The table below lists the effective electron mass and mean nearest-neighbour distance of 9 single layers, all calculated with AM05 in SIESTA 5.4.2.

| crystal | electron mass (mₑ) | mean nearest-neighbour distance (Å) |
|---|---|---|
| NaSbBr4 | 0.5 | 2.844 |
| ZnCd3Cl8 | 0.5 | 2.565 |
| AgSbBr4 | 0.5 | 2.824 |
| LiSbBr4 | 0.4 | 2.791 |
| CuSbBr4 | 0.4 | 2.727 |
| HfSn2S6 | 0.3 | 2.570 |
| NbSI2 | 0.3 | 2.511 |
| AgBiP2Se6 | 0.2 | 2.358 |
| AgBiAs2Se6 | 0.1 | 2.477 |

The mean nearest-neighbour distance and the effective electron mass mostly move together in this table, with a larger mean nearest-neighbour distance usually meaning a larger effective electron mass. Compare LiSbBr4 with ZnCd3Cl8: the mean nearest-neighbour distance is 2.791 Å for LiSbBr4 and 2.565 Å for ZnCd3Cl8, so LiSbBr4 has the larger mean nearest-neighbour distance. Even so, its effective electron mass of 0.4 mₑ is smaller than the 0.5 mₑ of ZnCd3Cl8. The mean nearest-neighbour distance is largest for NaSbBr4 (2.844 Å) and smallest for AgBiP2Se6 (2.358 Å). With a mean nearest-neighbour distance of 2.565 Å, ZnCd3Cl8 is very close to HfSn2S6 at 2.570 Å. Even so, the effective electron mass of ZnCd3Cl8 is 0.5 mₑ, clearly apart from the 0.3 mₑ of HfSn2S6.